**Calculated values of mean nearest-neighbour distance and formation energy: crystals that contain palladium**

Listed here are 7 crystals that contain palladium together with their mean nearest-neighbour distance and formation energy, as calculated in the unnamed code at the r2SCAN level. The mean atomic mass is not a calculated result but follows directly from the formula.

| crystal | structure | mean nearest-neighbour distance (Å) | formation energy (eV/atom) | mean atomic mass (u) |
|---|---|---|---|---|
| CoPd5C2 | C2 | 1.97 | 0.20 | 77 |
| NiPd2Si6 | I4/mmm | 2.42 | -0.21 | 49 |
| AlPd7 | Fm-3m | 2.75 | -0.32 | 96 |
| Zn4Ni2PdPt | Pmmm | 2.55 | -0.42 | 85 |
| Al5CoPd3 | Imm2 | 2.50 | -0.60 | 57 |
| ZrHfPd6 | P4/mmm | 2.82 | -0.85 | 114 |
| CsKPdBr4 | Pmmm | 2.78 | -1.47 | 85 |

The mean nearest-neighbour distance is largest for ZrHfPd6, at 2.82 Å, and smallest for CoPd5C2, at 1.97 Å. Where the mean atomic mass is higher, the mean nearest-neighbour distance is usually larger too, although the relation is not strict. The tendency does not hold for CoPd5C2 and NiPd2Si6. Although CoPd5C2 has a higher mean atomic mass (77 u, against 49 u for NiPd2Si6), its mean nearest-neighbour distance of 1.97 Å is smaller than the 2.42 Å of NiPd2Si6.